Table of work function, density of states near the Fermi level and surface energy for films with (11-20) faces that contain phosphorus

For 18 films with (11-20) faces that contain phosphorus, I calculated the work function, density of states near the Fermi level and surface energy with PBEsol as implemented in VASP. The results are collected in the following table.

| crystal | crystal structure | film | work function (eV) | DOS within 0.2 eV of the Fermi level (states/eV per atom) | surface energy (J/m²) |
|---|---|---|---|---|---|
| MgGeAsP(11-20) | R3m | 6.0 Å | 5.012 | 0.537 | 0.47 |
| Ta2AsP(11-20) | P-6m2 | 10.0 Å | 4.282 | 0.554 | 2.58 |
| V2PC(11-20) | P6_3/mmc | 6.1 Å | 4.502 | 0.842 | 2.86 |
| MoP(11-20) | WC type | 9.6 Å | 4.610 | 0.894 | 2.72 |
| InBP2(11-20) | P3m1 | 5.4 Å | 5.000 | 0.336 | 0.34 |
| GaInP2(11-20) | R-3m | 7.5 Å | 4.859 | 0.334 | 0.63 |
| Fe2Ni2AsP(11-20) | R-3m | 7.4 Å | 4.696 | 0.670 | 1.51 |
| ZnSiP2(11-20) | R3m | 5.7 Å | 5.418 | 0.351 | 0.77 |
| TaWMoP3(11-20) | P3m1 | 6.5 Å | 4.487 | 0.879 | 2.66 |
| AlB2AsP2(11-20) | P3m1 | 5.0 Å | 5.298 | 0.377 | 0.96 |
| CaMn2P2(11-20) | P-3m1 | 7.5 Å | 3.719 | 0.602 | 1.39 |
| NbP(11-20) | WC type | 8.2 Å | 4.083 | 0.510 | 2.61 |
| TaP(11-20) | WC type | 9.9 Å | 4.189 | 0.481 | 2.86 |
| TaNbP2(11-20) | P-6m2 | 4.9 Å | 4.454 | 0.972 | 2.62 |
| Ta2BP(11-20) | R-3m | 8.3 Å | 4.479 | 0.563 | 2.75 |
| Ni2AsP(11-20) | P-6m2 | 8.7 Å | 5.059 | 0.549 | 1.19 |
| TiP(11-20) | P6_3/mmc | 3.5 Å | 4.976 | 0.585 | 1.49 |
| TlAuP2(11-20) | R3m | 4.0 Å | 5.044 | 0.494 | 0.42 |

The smallest work function in this set is that of CaMn2P2(11-20) (3.719 eV), and the largest is that of ZnSiP2(11-20) (5.418 eV). The work function and the surface energy mostly move in opposite directions in this table: a larger work function usually goes with a lower surface energy.

This does not hold for V2PC(11-20) and CaMn2P2(11-20). Although the work function of V2PC(11-20) is larger (4.502 eV compared with 3.719 eV), its surface energy of 2.86 J/m² is higher than the 1.39 J/m² of CaMn2P2(11-20). Another exception concerns MoP(11-20) and Ta2AsP(11-20). Although the work function of MoP(11-20) is larger (4.610 eV compared with 4.282 eV), its surface energy (2.72 J/m²) is higher than that of Ta2AsP(11-20) (2.58 J/m²).